## Densities of states near the Fermi level of crystals of space group R-3m that contain tellurium: calculated values

This exercise uses calculated data for 11 crystals of space group R-3m that contain tellurium. The table gives densities of states near the Fermi level, obtained with PBE in GPAW. All crystal structures had been optimized with PBEsol before the calculations. One column is not a calculated result. The mean atomic mass follows from the formula of each crystal.

```
crystal    DOS within 0.2 eV of the Fermi level (states/eV per atom)  mean atomic mass (u)
Sb2TeSe                                                         0.54                 112.5
HgCdTe2                                                         0.52                 142.1
NiSnTe2                                                         0.65                 108.2
Co3Sn2Te2                                                       0.77                  95.6
Fe2TeO                                                          0.75                  63.8
CdNiTe2                                                         0.54                 106.6
P2TeSe                                                          0.47                  67.1
CdPbTe2                                                         0.12                 143.7
Cd2TeS                                                          0.25                  96.1
NiCuTe2                                                         0.64                  94.4
Na6TeC                                                          0.37                  34.7
```

We look for a trend between the density of states near the Fermi level and the mean atomic mass. This table shows none.